Films that contain oxygen, ionisation energy, electron affinity and minimum direct gap

Calculated values, PBEsol in GPAW 26.7.0 with local orbitals: ionisation energy, electron affinity and minimum direct gap for 7 films that contain oxygen, one row per crystal. Before these runs, the structures were relaxed with r2SCAN.

| crystal | crystal structure | film | ionisation energy (eV) | electron affinity (eV) | minimum direct gap (eV) |
|---|---|---|---|---|---|
| ScTaO4(100) | I-4m2 | 3.9 Å | 7.36 | 3.35 | 4.459 |
| Ta2O5(110) | C2/c | 9.1 Å | 6.71 | 3.82 | 2.916 |
| ScOF(010) | P2_1/c | 7.7 Å | 3.96 | 1.13 | 2.829 |
| Ba2YNbO6(110) | Fm-3m | 6.0 Å | 5.05 | 2.73 | 2.337 |
| SiO2(110) | C222_1 | 13.1 Å | 6.50 | 4.33 | 2.169 |
| BiVO4(001) | I4_1/a | 8.7 Å | 7.18 | 5.29 | 1.956 |
| Sb2O3(001) | Pccn | 5.4 Å | 5.64 | 5.31 | 0.327 |

Crystals with a larger minimum direct gap mostly have a smaller electron affinity, though not in every case. ScTaO4(100) and ScOF(010) do not fit the trend: minimum direct gap 4.459 eV against 2.829 eV, yet electron affinity 3.35 eV against 1.13 eV, so the electron affinity of ScTaO4(100) is larger.